Values of maximum atomic spin moments across crystals of space group R-3m that contain fluorine

Calculations with r2SCAN in VASP give the maximum atomic spin moments of 12 crystals of space group R-3m that contain fluorine, collected in the table. The crystal structures were relaxed beforehand with PBE+U. Mean atomic masses follow from the composition and are not outputs of the calculations.

```
crystal,max. spin moment of an atom (μB),mean atomic mass (u)
Cs2Mn3PbF12,4.1,48.1
Cs2Fe3SnF12,3.7,43.3
Cs2Mn3GeF12,4.6,40.6
Cs2Mn3CoF12,4.3,39.9
Ta4Mn3O12F2,4.6,53.3
K2LiVF6,1.9,25.0
Cs2CoAgF6,3.2,54.7
Rb4SrMn3F12,4.6,41.1
Rb2SrCo2F8,2.7,40.6
Cs4Ni3PbF12,1.8,57.1
Rb2Mn3GeF12,4.6,35.4
Cs2Mn3SnF12,4.6,43.2
```

The mean atomic mass of Cs2Mn3CoF12, 39.9 u, is close to that of Rb2SrCo2F8, 40.6 u. Their maximum atomic spin moments, 4.3 μB and 2.7 μB, are not. The mean atomic mass and the maximum atomic spin moment show no clear relation in this table. Averaged over the 7 crystals that contain manganese, the maximum atomic spin moment is 4.5 μB. The remaining crystals average 2.7 μB.